## Computed maximum gap near the Fermi level and maximum atomic spin moment of selenium-doped crystals

Listed: 15 selenium-doped crystals, with their maximum gap near the Fermi level and maximum atomic spin moment from PBEsol calculations in VASP.

```
crystal    crystal structure                                                                defect  max. gap near the Fermi level (eV)  max. spin moment of an atom (μB)
Cs2ReCl6               Fm-3m                                            Se-doped, cell of 36 atoms                                 0.5                               2.3
NiF2                  rutile   Se-doped, −0.8% biaxial strain in the (001) plane, cell of 24 atoms                                 0.3                               1.6
MgF2                P4_2/mnm     Se-doped, −1% biaxial strain in the (001) plane, cell of 24 atoms                                 3.1                               0.5
KCl                     Immm     Se-doped, −1% biaxial strain in the (110) plane, cell of 32 atoms                                 3.5                               0.5
Rb2IBr                P4/mmm                                            Se-doped, cell of 32 atoms                                 3.3                               0.5
NaCl               rock salt                                            Se-doped, cell of 54 atoms                                 3.6                               0.5
Cs2IBr                I4/mmm   Se-doped, −0.8% biaxial strain in the (001) plane, cell of 32 atoms                                 3.2                               0.5
LiCl                    Immm   Se-doped, +1.6% biaxial strain in the (110) plane, cell of 32 atoms                                 4.6                               0.5
LuYO2F2                  R3m                                            Se-doped, cell of 24 atoms                                 4.2                               0.5
LiI                 wurtzite                                            Se-doped, cell of 36 atoms                                 3.7                               0.4
LaBr3                 P6_3/m                                            Se-doped, cell of 24 atoms                                 2.2                               0.4
Cs2PtIBr3               Amm2                                            Se-doped, cell of 28 atoms                                 1.0                               0.3
LiAgCl2                  R3m                                            Se-doped, cell of 28 atoms                                 2.1                               0.3
SrHF                   I-4m2  Se-doped, +0.75% biaxial strain in the (001) plane, cell of 24 atoms                                 3.2                               0.3
LiBrO4                     –                                     Se-doped, sheet, cell of 24 atoms                                 3.2                               0.2
```

There is no clear relation between the maximum gap near the Fermi level and the maximum atomic spin moment of these crystals. For the 3 crystals that contain caesium, the maximum gap near the Fermi level averages 1.6 eV. For the remaining crystals it averages 3.1 eV.